## Table of density of states near the Fermi level, maximum shift of a host atom, defect formation energy and outward shift of the neighbours for point defects in crystals that contain zirconium

The values in the table are computed ones: the density of states near the Fermi level, maximum shift of a host atom, defect formation energy and outward shift of the neighbours of 14 point defects in crystals that contain zirconium, from PBE+D3(BJ) runs in the unnamed plane-wave code.

| crystal | crystal structure | defect | DOS within 0.4 eV of the Fermi level (states/eV per atom) | max. shift of a host atom (Å) | defect formation energy (eV) | mean outward shift of neighbours (Å) |
|---|---|---|---|---|---|---|
| ZrHf2Te3Se3 | P3m1 | Te vacancy (site 3 of 3), cell of 35 atoms | 0.33 | 0.02 | 3.2 | 0.01 |
| ZrHfTe2S2 | P3m1 | Hf-on-Zr antisite, cell of 24 atoms | 0.21 | 0.03 | 0.1 | -0.03 |
| ZrTi2Se5S | P3m1 | S-on-Se antisite (site 4 of 5), cell of 36 atoms | 0.26 | 0.04 | -0.4 | -0.04 |
| ZrHf2Nb2S10 | Cm | Hf-on-Nb antisite (site 1 of 2), cell of 30 atoms | 0.25 | 0.08 | -1.5 | 0.03 |
| ZrTiSe4 | P2/m | Zr-on-Ti antisite, cell of 24 atoms | 0.24 | 0.10 | -0.7 | 0.09 |
| ZrTeSe | P3m1 | Se-on-Zr antisite, cell of 27 atoms | 0.23 | 0.23 | 3.8 | 0.06 |
| ZrTi2SnTe8 | P2/m | Te-on-Ti antisite, cell of 24 atoms | 0.51 | 0.24 | 2.5 | 0.20 |
| BaZrTe6 | Amm2 | Te vacancy (site 1 of 6), cell of 31 atoms | 0.39 | 0.28 | 0.3 | -0.12 |
| Zr3TiSe7S | P3m1 | Se vacancy (site 3 of 7), cell of 35 atoms | 0.32 | 0.28 | 3.1 | 0.26 |
| ZrTiTeSe3 | Pm | Se vacancy (site 2 of 3), cell of 23 atoms | 0.41 | 0.35 | 2.4 | 0.33 |
| ZrHfTe2Se2 | P3m1 | Hf vacancy, cell of 23 atoms | 0.34 | 0.37 | 4.8 | 0.06 |
| ZrSe3 | P2_1/m | Zr vacancy, cell of 31 atoms | 0.33 | 0.46 | 2.3 | -0.01 |
| ZrSnSe4 | C2/m | Zr vacancy, cell of 35 atoms | 0.45 | 0.50 | 7.1 | -0.13 |
| Zr2TeS3 | P3m1 | Te vacancy, cell of 23 atoms | 0.49 | 0.62 | 1.3 | 0.22 |

The maximum shift of a host atom spans the range from 0.02 Å for the Te vacancy in ZrHf2Te3Se3 to 0.62 Å for the Te vacancy in Zr2TeS3. If you compare two crystals from the table, the one with the larger maximum shift of a host atom usually also has the higher density of states near the Fermi level. Compare the Se-on-Zr antisite in ZrTeSe with the Te vacancy in ZrHf2Te3Se3. Although the Se-on-Zr antisite in ZrTeSe has a larger maximum shift of a host atom (0.23 Å versus 0.02 Å), its density of states near the Fermi level is lower (0.23 states/eV per atom versus 0.33 states/eV per atom). The Zr vacancy in ZrSe3 and the Te-on-Ti antisite in ZrTi2SnTe8 do not follow the tendency either. With 0.46 Å for the Zr vacancy in ZrSe3 and 0.24 Å for the Te-on-Ti antisite in ZrTi2SnTe8, the maximum shift of a host atom is larger for the Zr vacancy in ZrSe3, while the density of states near the Fermi level is lower for the Zr vacancy in ZrSe3, at 0.33 states/eV per atom against 0.51 states/eV per atom. The mean maximum shift of a host atom is 0.12 Å among the 4 crystals that contain hafnium and 0.31 Å among the rest.